**Band gap and electron affinity calculated for films that contain sodium**

The table below gives band gap and electron affinity for 10 films that contain sodium. All values were obtained from r2SCAN calculations carried out in VASP.

| crystal | crystal structure | film | band gap (eV) | electron affinity (eV) |
|---|---|---|---|---|
| NaSbO3(11-20) | R-3 | 10.7 Å | 2.696 | 4.64 |
| NaZnSb(100) | P4/nmm | 6.6 Å | 0.283 | 3.38 |
| NaAlGe(100) | P4/nmm | 12.4 Å | 0.177 | 3.19 |
| NaBiS2(11-20) | R-3m | 12.2 Å | 2.033 | 2.93 |
| Na2AgCl3(001) | – | 8 Å, Na at the surface | 2.554 | 2.52 |
| NaTaN2(11-20) | R-3m | 9.3 Å | 1.851 | 2.09 |
| NaBiF4(11-20) | R-3m | 8.0 Å | 4.834 | 1.84 |
| Na2PtH6(110) | Fm-3m | 5.1 Å | 4.616 | 1.79 |
| NaCl(001) | rock salt | 5.6 Å | 5.989 | 1.20 |
| NaHO(010) | P2_1/m | 11.8 Å | 3.196 | 1.12 |

- The electron affinity ranges from 1.12 eV for NaHO(010) to 4.64 eV for NaSbO3(11-20).
- As a rule, though not without exceptions, the crystals with the larger electron affinities show the smaller band gaps.
- Compared with NaTaN2(11-20), NaSbO3(11-20) has a larger electron affinity (4.64 eV versus 2.09 eV) but a band gap that is larger (2.696 eV versus 1.851 eV), contrary to the general tendency.